## Young's modulus, volume per atom and Poisson's ratio for a set of crystals that contain palladium

We calculate the Young's modulus, volume per atom and Poisson's ratio of 13 crystals that contain palladium. We use PET-OMat-S and run the calculations in UPET. The table below shows the results. These calculations do not show whether all of these crystals can be made. Some of them exist only on paper.

| crystal | structure | Young's modulus (GPa) | volume per atom (Å³) | Poisson's ratio |
|---|---|---|---|---|
| MnPdS2 | Pmm2 | 34.2 | 19.30 | 0.395 |
| CuAuPd4Sn2 | Amm2 | 64.8 | 16.61 | 0.419 |
| NiPdSi4 | R-3m | 89.1 | 14.84 | 0.388 |
| CoCuPdSn | Pmm2 | 97.6 | 14.73 | 0.369 |
| HfPdSi2 | Pmc2_1 | 107.6 | 16.32 | 0.359 |
| CoPd5Ge3 | Amm2 | 110.1 | 14.87 | 0.379 |
| FePd | R-3m | 164.6 | 13.88 | 0.327 |
| Ni2Pd | Immm | 180.5 | 12.41 | 0.338 |
| MnCoNi3Pd3 | P-4m2 | 181.1 | 12.94 | 0.305 |
| MnFe2CoNi6Pd6 | I4mm | 184.8 | 12.89 | 0.256 |
| Fe6CoPd | Amm2 | 188.2 | 12.25 | 0.317 |
| Fe2NiPdB2 | Cm | 197.9 | 9.80 | 0.321 |
| FeNi4Pd2 | C2/m | 201.4 | 12.12 | 0.316 |

As a rule, a higher Young's modulus comes with a lower Poisson's ratio. The rule is a tendency, not a law. An exception is Fe2NiPdB2 against MnCoNi3Pd3. Its Young's modulus is higher (197.9 GPa against 181.1 GPa), yet its Poisson's ratio is higher (0.321 against 0.305). The Poisson's ratio of CuAuPd4Sn2 is 0.419. This is the highest value here. The lowest value belongs to MnFe2CoNi6Pd6, at 0.256.